# Ionisation energy and mean nearest-neighbour distance of single layers

For 11 single layers, the ionisation energy and mean nearest-neighbour distance were calculated with r2SCAN in GPAW and collected in the table below.

```
crystal    ionisation energy (eV)  mean nearest-neighbour distance (Å)
PbBi2Te4                      5.6                                3.136
Ge2Bi2S5                      5.9                                2.718
In2TeSe                       5.4                                2.712
Pb8SeS7                       4.6                                2.671
PdTe2                         5.3                                2.603
TiSe2                         5.6                                2.556
HfTiSe2S2                     5.9                                2.505
Ga2TeS                        5.8                                2.431
GeAsSe                        5.9                                2.394
SiAs                          5.7                                2.360
BAs                           5.1                                1.946
```

The mean nearest-neighbour distance and the ionisation energy showed no clear relation in this table. Although Ge2Bi2S5 and Pb8SeS7 were close in mean nearest-neighbour distance, at 2.718 Å and 2.671 Å, their ionisation energies of 5.9 eV and 4.6 eV were clearly apart.